Calculated band gaps for crystals that contain magnesium

Listed below are 13 crystals that contain magnesium together with their band gaps. The values come from AM05 calculations performed in VASP 6.6.1. All calculations start from structures relaxed with PBE. The mean atomic mass is not a calculated result but follows directly from the chemical formula. Measured band gaps are usually larger than those calculated with AM05.

\begin{tabular}{lrr}
\hline
crystal & band gap (eV) & mean atomic mass (u) \\
\hline
MgZn5O6 (P3m1) & 1.01 & 37.27 \\
MgCr2O4 (spinel) & 0.83 & 27.47 \\
MgMnO3 (R-3) & 1.31 & 25.45 \\
Mg5ZnO6 (C2/m) & 3.35 & 23.57 \\
Mg3Cu3As4 (P-43m) & 0.00 & 56.32 \\
MgSnBi2 (R3m) & 0.00 & 140.24 \\
Mg4SiSnO8 (P2/m) & 3.38 & 26.57 \\
MgTiCu2 (P4/mmm) & 0.00 & 49.82 \\
MgSiO3 (R-3) & 5.73 & 20.08 \\
Mg2ZnCd3O6 (C2/m) & 0.59 & 45.60 \\
MgZnSe2 (P4/mmm) & 0.00 & 61.91 \\
MgCo2O4 (spinel) & 0.70 & 29.45 \\
MgTiO3 (R-3) & 3.51 & 24.03 \\
\hline
\end{tabular}

For the 9 entries that contain oxygen, the band gap averages 2.27 eV. The corresponding mean for the other entries is 0.00 eV. Crystals with a larger band gap tend to have a lower mean atomic mass, although the trend is not without exceptions. The trend does not hold for MgZn5O6 and MgCr2O4. Although the band gap of MgZn5O6 is larger (1.01 eV compared with 0.83 eV), its mean atomic mass of 37.27 u is higher than the 27.47 u of MgCr2O4.